## Calculated surface energy and mean nearest-neighbour distance of films that contain nitrogen

Using PET-MAD-S 1.6+D3(BJ) in UPET 0.3.1, we calculate the surface energy and mean nearest-neighbour distance for each of 10 films that contain nitrogen. The table shows the values.

| crystal | crystal structure | film | surface energy (J/m²) | mean nearest-neighbour distance (Å) |
|---|---|---|---|---|
| Al2Ga3SbAs3N3(10-10) | P31m | 10.3 Å | 0.08 | 2.08 |
| Al2PN(11-20) | P3m1 | 6.9 Å | 0.67 | 1.95 |
| CsLaNF(11-20) | R3m | 7.7 Å | 0.76 | 2.47 |
| GaB2AsN2(010) | Cm | 4.5 Å | 0.79 | 1.66 |
| Ca2NCl(11-20) | P-3m1 | 5.4 Å | 1.18 | 2.36 |
| Sc5AlN6(100) | C2/m | 20.1 Å | 1.68 | 2.15 |
| NbNO(110) | I4_1md | 7.0 Å | 1.72 | 1.88 |
| ZnGeN2(010) | Pna2_1 | 6.5 Å | 2.06 | 1.84 |
| GaInN2(10-10) | R-3m | 3.6 Å | 2.08 | 2.03 |
| ScInN2(100) | C2/m | 4.8 Å | 2.70 | 2.10 |

Of all entries, CsLaNF(11-20) shows the largest mean nearest-neighbour distance (2.47 Å) and GaB2AsN2(010) the smallest mean nearest-neighbour distance (1.66 Å). Sorting by surface energy leaves the mean nearest-neighbour distance without a clear pattern.